Calculations with PET-OMAD-S+D3(BJ) in UPET supply the lattice parameter a, formation energy and lattice parameter b of 8 crystals of space group P1 that contain selenium, and the table collects the results.

```
crystal,a (Å),formation energy (eV/atom),b (Å)
SiGe3Se4S4,6.073,-0.38,6.0890
GaAg2BTe3Se,5.922,0.01,6.0645
SiGeSe2S2,6.021,-0.44,6.0362
Si3GeSe4S4,5.973,-0.50,5.9873
GaAg2BTeSe3,5.682,-0.12,5.9518
ZnCu2SnSe3S,5.524,-0.36,5.5221
ZnCu2SnSe2S2,5.451,-0.42,5.4600
ZnCu2SnSeS3,5.386,-0.48,5.3830
```

The lattice parameter a ranges from 5.386 Å for ZnCu2SnSeS3 up to 6.073 Å for SiGe3Se4S4, so these two crystals mark the smallest and the largest lattice parameter a in the table. A general trend links the two properties, in that a larger lattice parameter a usually comes with a larger lattice parameter b. Compare SiGeSe2S2 with GaAg2BTe3Se: SiGeSe2S2 has the larger lattice parameter a, 6.021 Å against 5.922 Å, while its lattice parameter b of 6.0362 Å is smaller than the 6.0645 Å of GaAg2BTe3Se.